Calculated effective hole mass and effective electron mass of crystals that contain nitrogen

The table lists the effective hole mass and effective electron mass of 12 crystals that contain nitrogen, calculated with r2SCAN in GPAW.

```
crystal     structure  hole mass (mₑ)  electron mass (mₑ)
TaNb3N4O4          Cm           1.893                1.44
ZrBN2Cl         I-4m2           1.136                1.26
NaCNO             R3m           2.380                0.63
Y2Sc3Al3N8         Cm           1.020                0.50
YSc4In3N8          Pm           0.646                0.47
Sc4AlIn3N8         Pm           0.506                0.47
B2PN             P3m1           0.310                0.41
Al3B5N8            Cm           0.706                0.40
AlInB2N4           Pm           0.637                0.37
Sc5InN6          C2/m           0.419                0.31
Al2GaInN4       P-42m           0.515                0.22
AlGaInN3         Imm2           0.434                0.18
```

TaNb3N4O4 had the largest effective electron mass, 1.44 mₑ, and AlGaInN3 the smallest, 0.18 mₑ. On the whole, the effective electron mass rose with the effective hole mass, though not in every case.

Al2GaInN4 and B2PN went against this. Al2GaInN4 had the larger effective hole mass, 0.515 mₑ against 0.310 mₑ, but its effective electron mass, 0.22 mₑ, was smaller than the 0.41 mₑ of B2PN. For the crystals that contain indium, 6 in all, the mean effective electron mass came to 0.34 mₑ. The others averaged 0.77 mₑ.